**Comparing crystals of space group Imma by band gap on the k-point mesh and lattice parameter a**

In this example, VASP and PBE+U were used to calculate the band gap on the k-point mesh and lattice parameter a for 17 crystals of space group Imma, and the results are collected in the table below. Gaps under 0.1 eV are given as zero.

| crystal | gap on the k-point mesh (eV) | a (Å) |
|---|---|---|
| MnAlTl2F7 | 3.2 | 7.836 |
| Sm2MnSbO7 | 0.2 | 7.235 |
| CsVHgF6 | 1.1 | 7.770 |
| CsMnAgF6 | 0.0 | 7.678 |
| TiInFeO4 | 0.0 | 5.973 |
| RbTlFeF6 | 0.0 | 7.709 |
| K2GaCoF7 | 3.4 | 7.611 |
| VAlFeO4 | 1.6 | 5.815 |
| NaVAlO4 | 2.0 | 5.977 |
| TiCrAg2O4 | 0.0 | 6.048 |
| VTlFeF6 | 2.2 | 7.308 |
| RbCrAgF6 | 0.0 | 7.503 |
| CsCoPtF5 | 0.9 | 6.802 |
| RbCoCuF5 | 0.6 | 6.330 |
| NaCaCo2F7 | 3.3 | 7.340 |
| CsVMnF6 | 2.4 | 7.617 |
| CrAgSnO4 | 0.5 | 6.234 |

Next, look at lattice parameter a against band gap on the k-point mesh. Here the values do not follow any clear pattern. Even with almost the same lattice parameter a, 7.836 Å for MnAlTl2F7 and 7.770 Å for CsVHgF6, these two crystals differ clearly in band gap on the k-point mesh, at 3.2 eV and 1.1 eV. Splitting the table into two groups helps. Those that contain fluorine, 11 crystals in all, average 7.409 Å in lattice parameter a, compared with 6.214 Å for the rest.